For 7 crystals of the CsCl type that contain ruthenium we compute the Drude plasma energy, product of resistivity and mean free path, lattice parameter a and formation energy with r2SCAN in the unnamed plane-wave code. The table gives the values.

| crystal | Drude plasma energy (eV) | resistivity × mean free path (×10⁻¹⁶ Ω m²) | a (Å) | formation energy (eV/atom) |
|---|---|---|---|---|
| VRu | 6.1 | 5.105 | 2.986 | -0.283 |
| AlRu | 8.0 | 5.553 | 2.981 | -0.720 |
| GaRu | 7.6 | 5.853 | 2.998 | -0.330 |
| ScRu | 7.6 | 6.505 | 3.193 | -0.581 |
| TiRu | 4.7 | 16.596 | 3.067 | -0.846 |
| ZrRu | 4.8 | 17.572 | 3.260 | -0.729 |
| HfRu | 4.2 | 23.362 | 3.231 | -0.867 |

The product of resistivity and mean free path and the formation energy tend to run in opposite directions: where the product of resistivity and mean free path is larger, the formation energy is usually lower. GaRu departs from this tendency. Its product of resistivity and mean free path is larger than that of AlRu (5.853 ×10⁻¹⁶ Ω m² against 5.553 ×10⁻¹⁶ Ω m²), but its formation energy is higher (-0.330 eV/atom against -0.720 eV/atom). VRu has the highest formation energy in the table (-0.283 eV/atom), and HfRu has the lowest formation energy (-0.867 eV/atom).